# Crystals that contain zinc compared by shear modulus and elastic constant C12

For 7 crystals that contain zinc, the shear modulus and elastic constant C12 listed here come from calculations with PBE+D3(BJ), carried out in SIESTA.

| crystal | shear modulus (GPa) | C12 (GPa) |
|---|---|---|
| MgZnCd2Te4 (I-4) | 12 | 37 |
| ZnCdHgSe3 (P3m1) | 14 | 41 |
| ZnCdSe2 (P3m1) | 17 | 47 |
| CaZn3O4 (P-43m) | 19 | 99 |
| ZnSe (zinc blende) | 28 | 56 |
| MgZnO2 (I-42d) | 42 | 125 |
| ZnGeN2 (R-3m) | 105 | 114 |

- The highest shear modulus in the table belongs to ZnGeN2, at 105 GPa, while MgZnCd2Te4 sits at the other end with 12 GPa.
- As a rule, crystals with a higher elastic constant C12 here also have a higher shear modulus, though the pattern is not without exceptions.
- CaZn3O4 and ZnSe go against the tendency: CaZn3O4 has the higher elastic constant C12 of the two (99 GPa against 56 GPa), while its shear modulus is lower (19 GPa against 28 GPa).